### Calculated volume per atom and band gap on the k-point mesh of crystals that contain fluorine

Calculations with PBE+U in VASP gave the volume per atom and band gap on the k-point mesh of 13 crystals that contain fluorine. These values are collected in the table. Zero stands for any gap under 0.1 eV. The mean atomic mass is not a calculated result. It follows from the formula.

| crystal | structure | volume per atom (Å³) | mean atomic mass (u) | gap on the k-point mesh (eV) |
|---|---|---|---|---|
| CaFe2F8 | I422 | 13.6 | 27.61 | 2.89 |
| MnCoAgF6 | P321 | 13.2 | 37.30 | 0.14 |
| EuInF5 | P2_12_12_1 | 15.8 | 51.68 | 0.38 |
| Cs2NiCuF6 | P4/mmm | 15.4 | 50.20 | 0.00 |
| CsVHgF6 | Imma | 18.2 | 55.38 | 1.10 |
| BaSrFeF6 | Aea2 | 17.2 | 43.86 | 3.92 |
| Ba4Fe3F14 | P-62m | 16.3 | 46.80 | 3.71 |
| Rb3NiF6 | P-1 | 18.9 | 42.91 | 2.61 |
| MgCdFeF6 | C2/c | 13.3 | 34.06 | 2.13 |
| CoAuSnF7 | Cmcm | 14.0 | 50.76 | 0.88 |
| FeSO3F | P2_1/c | 12.9 | 25.82 | 2.13 |
| NaMgNiF6 | P-31c | 11.7 | 24.44 | 2.11 |
| CrNiAg2F7 | Imma | 13.8 | 41.77 | 1.50 |

Where the volume per atom is larger, the mean atomic mass is mostly higher too. Rb3NiF6 is an exception. Its volume per atom is larger than that of EuInF5, 18.9 Å³ against 15.8 Å³. Yet its mean atomic mass is lower, 42.91 u against 51.68 u. The tendency fails for BaSrFeF6 and CoAuSnF7 too. With 17.2 Å³ against 14.0 Å³, BaSrFeF6 has the larger volume per atom. Its mean atomic mass, 43.86 u, is lower than the 50.76 u found for CoAuSnF7. Rb3NiF6 has the largest volume per atom in the table, at 18.9 Å³. NaMgNiF6 has the smallest, at 11.7 Å³. Not every crystal here is known to be makeable. Some exist only on paper. Calculations like these cannot settle that.